Distance to the site's neighbours and change in volume per atom of point defects in crystals that contain lead

A table of 20 point defects in crystals that contain lead is given below, with the distance to the site's neighbours and change in volume per atom of each. These quantities were computed with PET-OMat-S, and UPET was used for the calculations.

| crystal | crystal structure | defect | mean distance to neighbours (Å) | change in volume (%) |
|---|---|---|---|---|
| Ca2Sn3Pb3 | P-4m2 | 25% Y | 3.4098 | −0.566 |
| PbSnS2 | R-3m | Se-doped, cell of 28 atoms | 3.0269 | 0.831 |
| SiSn2Pb | Pmm2 | 25% In | 2.8982 | −0.673 |
| Sn4PbTe4Se | I4/mmm | 12.5% Sb | 3.1436 | −0.371 |
| MoPbO4 | I4_1/a | W-doped, cell of 24 atoms | 1.8265 | 0.421 |
| Pb4Se3S | R-3m | Bi-doped, cell of 32 atoms | 3.1603 | 1.101 |
| WPb2O5 | C2/m | Ta-doped, cell of 32 atoms | 1.8728 | 0.000 |
| BaZr2PbO6 | Pmm2 | Bi-doped, cell of 40 atoms | 2.2978 | 0.174 |
| Sn2Pb5Se3S4 | Imm2 | 12.5% P | 2.9127 | −0.567 |
| PbF2 | Pnma | Bi-doped, cell of 24 atoms | 2.4155 | −1.509 |
| Ag5Pb2O6 | P-31m | 16.7% N | 2.1842 | −1.349 |
| CdPbTeSe | R3m | 14.3% Al | 2.7654 | −0.968 |
| Si3Pb | R3m | 4.76% As | 2.6421 | 0.807 |
| ZrTiPb2O6 | P4mm | Hf-doped, cell of 40 atoms | 2.0646 | −0.689 |
| Ti4HgPbC2 | P-6m2 | Bi-doped, cell of 32 atoms | 3.1202 | 0.246 |
| PbO2 | Pbcn | Bi-doped, cell of 24 atoms | 2.1871 | 0.834 |
| Pb2SeS | P4/mmm | 25% As | 3.0393 | −0.207 |
| In4PbTe3 | I4/mcm | 16.7% Br | 3.5687 | 0.957 |
| Pb3Se2S | Immm | Li-doped, cell of 30 atoms | 3.0018 | −1.801 |
| Pb3SeS2 | P2/m | P-doped, cell of 24 atoms | 2.9271 | −1.435 |

A clear link between distance to the site's neighbours and change in volume per atom is not apparent in this set of crystals. If Se-doped PbSnS2 is compared with Li-doped Pb3Se2S, almost equal values of distance to the site's neighbours are found, 3.0269 Å and 3.0018 Å. The change in volume per atom is clearly different, though: 0.831 % and −1.801 %. Of all crystals in the table, Bi-doped Pb4Se3S has the largest change in volume per atom, 1.101 %, while Li-doped Pb3Se2S has the smallest change in volume per atom, −1.801 %.